Here we look at 11 films that contain copper. Their mean nearest-neighbour distance and surface energy were calculated in UPET 0.3.1 with PET-OMAD-S, and the table below shows the results.

```
crystal        crystal structure    film  mean nearest-neighbour distance (Å)  surface energy (J/m²)
LiCuBr2(100)              Pmn2_1   8.0 Å                                2.391                   0.14
LaCuSb2(100)              P4/nmm   8.8 Å                                2.781                   0.71
Cu2AuSn(100)                Ama2   8.7 Å                                2.610                   0.98
TiCu(101)                 P4/nmm  13.8 Å                                2.543                   2.32
Cu2IN(100)                    C2   9.4 Å                                1.976                   0.38
Cu2AgCl3(100)              I-4m2   5.7 Å                                2.289                   0.04
CuCl(10-10)             wurtzite   9.7 Å                                2.240                  −0.10
CuIr(11-20)              WC type   6.6 Å                                2.518                   2.51
CuBiSeO(100)              P4/nmm   7.7 Å                                2.267                   0.53
CuSn(10-10)            NiAs type  10.6 Å                                2.556                   0.89
CuSe2(010)                  Pnnm  15.3 Å                                2.409                   0.23
```

Of all the crystals here, CuIr(11-20) has the highest surface energy (2.51 J/m²), while CuCl(10-10) has the lowest (−0.10 J/m²). There is a general tendency in the table for the surface energy to increase as the mean nearest-neighbour distance increases.

Contrary to this tendency, LaCuSb2(100) has a larger mean nearest-neighbour distance than CuIr(11-20) (2.781 Å against 2.518 Å), while its surface energy is lower (0.71 J/m² against 2.51 J/m²). Although the mean nearest-neighbour distance of TiCu(101) (2.543 Å) is close to that of CuSn(10-10) (2.556 Å), the surface energy is 2.32 J/m² for TiCu(101) and 0.89 J/m² for CuSn(10-10).